The table below lists the Fermi velocity and density of states near the Fermi level of 9 crystals that contain copper, calculated with r2SCAN+SOC in the unnamed code. Before these calculations, all structures had been relaxed with r2SCAN.

| crystal | structure | mean Fermi velocity (×10⁵ m/s) | DOS within 0.2 eV of the Fermi level (states/eV per atom) |
|---|---|---|---|
| Ti2AlCu | I4/mmm | 3.222 | 1.1 |
| Ti2CuAg | P3m1 | 1.973 | 0.7 |
| ThCu2 | P6/mmm | 4.009 | 0.7 |
| Cu2Ir | I4/mmm | 4.106 | 0.7 |
| NbAlCuRh | P4mm | 4.203 | 0.6 |
| Hf2Cu | I4/mmm | 3.794 | 0.5 |
| Cu2Pt | I4/mmm | 7.510 | 0.4 |
| Cu3Pd | Cu3Au type | 7.290 | 0.4 |
| CuAgSn | R3m | 9.711 | 0.3 |

- A higher density of states near the Fermi level tends to come with a lower Fermi velocity in this table.
- Cu2Ir and Hf2Cu go against this: Cu2Ir has a density of states near the Fermi level of 0.7 states/eV per atom and Hf2Cu one of 0.5 states/eV per atom, but the Fermi velocity is 4.106 ×10⁵ m/s for Cu2Ir and 3.794 ×10⁵ m/s for Hf2Cu, so that of Cu2Ir is higher.
- Of all the crystals listed, CuAgSn comes out with the highest Fermi velocity (9.711 ×10⁵ m/s), while Ti2CuAg has the lowest (1.973 ×10⁵ m/s).